Calculated lattice parameter a, Poisson's ratio and minimum optical phonon frequency for crystals of space group Cmmm that contain oxygen

The table below gives the lattice parameter a, Poisson's ratio and minimum optical phonon frequency of 17 crystals of space group Cmmm that contain oxygen, calculated with PBEsol in VASP.

| crystal | a (Å) | Poisson's ratio | min. optical phonon at Γ (cm⁻¹) |
|---|---|---|---|
| W2MoO9 | 7.4072 | 0.24 | -392.23 |
| YNbO4 | 6.8886 | 0.31 | -179.73 |
| Ca3ZnO4 | 6.5286 | 0.30 | -31.63 |
| GePbO4 | 6.6226 | 0.36 | 48.57 |
| HfSiGe2O8 | 6.2234 | 0.26 | 61.06 |
| MgZnO2 | 7.7522 | 0.38 | 62.85 |
| HgPt3O6 | 7.2706 | 0.35 | 71.53 |
| Hf2GeSnO8 | 6.6446 | 0.29 | 81.85 |
| HfSi2SnO8 | 6.3352 | 0.27 | 89.25 |
| TiSiO4 | 6.2387 | 0.26 | 91.63 |
| ZrHfO4 | 6.8273 | 0.30 | 109.81 |
| RuWO4 | 6.7683 | 0.32 | 131.15 |
| HfGeO4 | 6.4995 | 0.28 | 132.08 |
| ZrSiO4 | 6.3723 | 0.28 | 133.72 |
| SnSiO4 | 6.2755 | 0.27 | 135.00 |
| HfSiO4 | 6.3293 | 0.27 | 141.79 |
| TiSi3O8 | 6.0262 | 0.24 | 141.80 |

- Consider TiSiO4 0.26, ZrSiO4 0.28, HfSiO4 0.27. One element moves down its group each time, yet the Poisson's ratio does not change in one direction only.
- You will see that lattice parameter a and Poisson's ratio tend to rise together: where the lattice parameter a is larger, the Poisson's ratio is mostly higher as well.
- The tendency does not hold everywhere. Take W2MoO9 and Ca3ZnO4: W2MoO9 has the larger lattice parameter a, 7.4072 Å against 6.5286 Å, but its Poisson's ratio of 0.24 is lower than the 0.30 of Ca3ZnO4.
- Among the crystals that contain silicon, of which there are 7, the Poisson's ratio averages 0.26. The rest of the table averages 0.31.

A word on the signs in the phonon table: by convention, imaginary frequencies are listed as negative numbers, and any such mode means that the structure is not stable in this form.